Calculations with PBEsol+SOC in VASP supply the net spin moment per atom and maximum atomic orbital moment of the 16 crystals that contain manganese shown below. Structural relaxation preceded these calculations and was carried out with PBEsol.

\begin{tabular}{lrrr}
\hline
crystal & structure & net moment per atom (μB) & max. orbital moment of an atom (μB) \\
\hline
MnN & I4/mmm & 0.0 & 0.003 \\
CaMn2P2 & P-3m1 & 0.7 & 0.009 \\
MnNiGe & P6\_3/mmc & 0.9 & 0.012 \\
Mn4Se3S & P-43m & 2.4 & 0.015 \\
MnHgSeS & P3m1 & 1.2 & 0.015 \\
MnNi3 & Cu3Au type & 1.1 & 0.019 \\
Mn3Ge & Cu3Au type & 1.3 & 0.019 \\
Mn3Ge2Pb & P6/mmm & 1.0 & 0.020 \\
La2MgMnO6 & R-3 & 0.3 & 0.020 \\
CaLa2MnO6 & R-3 & 0.3 & 0.023 \\
MnAl & P4/mmm & 1.1 & 0.029 \\
MnAlNiIr & Pmmm & 1.1 & 0.033 \\
Mn4Co3Ni & P4/mmm & 2.1 & 0.043 \\
Mn2FeP6C6 & P-31m & 0.1 & 0.050 \\
Mn2CdCo & F-43m & 1.8 & 0.063 \\
La2MnNiO6 & R-3 & 0.5 & 0.124 \\
\hline
\end{tabular}

The maximum atomic orbital moment ranges from 0.003 μB for MnN to 0.124 μB for La2MnNiO6. The maximum atomic orbital moment and the net spin moment per atom do not appear to be related in any systematic way here. The 3 crystals that contain lanthanum have a mean maximum atomic orbital moment of 0.056 μB, while the remaining crystals have a mean of 0.025 μB.